# Sheets that contain sulfur: mean nearest-neighbour distance, electron affinity, ionisation energy and minimum direct gap

The table below lists the mean nearest-neighbour distance, electron affinity, ionisation energy and minimum direct gap of 9 sheets that contain sulfur, which we calculate with rev-vdW-DF2 in VASP 6.6.1.

```
crystal	form	mean nearest-neighbour distance (Å)	electron affinity (eV)	ionisation energy (eV)	minimum direct gap (eV)
SnSO4	2 layers	1.611	4.454	8.3	3.9
ZrSn2S6	single layer	2.574	5.875	6.8	1.3
Bi2S3	parallel, S over Bi	2.789	5.504	6.4	0.9
HfSeS	3 layers	2.586	5.431	5.9	0.6
CdSnP2S6	2 layers	2.199	4.244	5.8	1.7
Hf2Se3S	2 layers	2.606	5.321	5.8	0.6
PtS2	3 layers	2.400	5.086	5.8	1.1
WS2	2 layers	2.416	4.136	5.6	1.9
Bi2S2O	2 layers	2.515	4.583	5.3	0.7
```

In most cases, a larger mean nearest-neighbour distance goes together with a smaller minimum direct gap. One departure is seen for Bi2S3, whose mean nearest-neighbour distance of 2.789 Å is larger than the 2.586 Å of HfSeS, while its minimum direct gap of 0.9 eV is larger than the 0.6 eV of HfSeS. The mean nearest-neighbour distance ranges from 1.611 Å for SnSO4 to 2.789 Å for Bi2S3.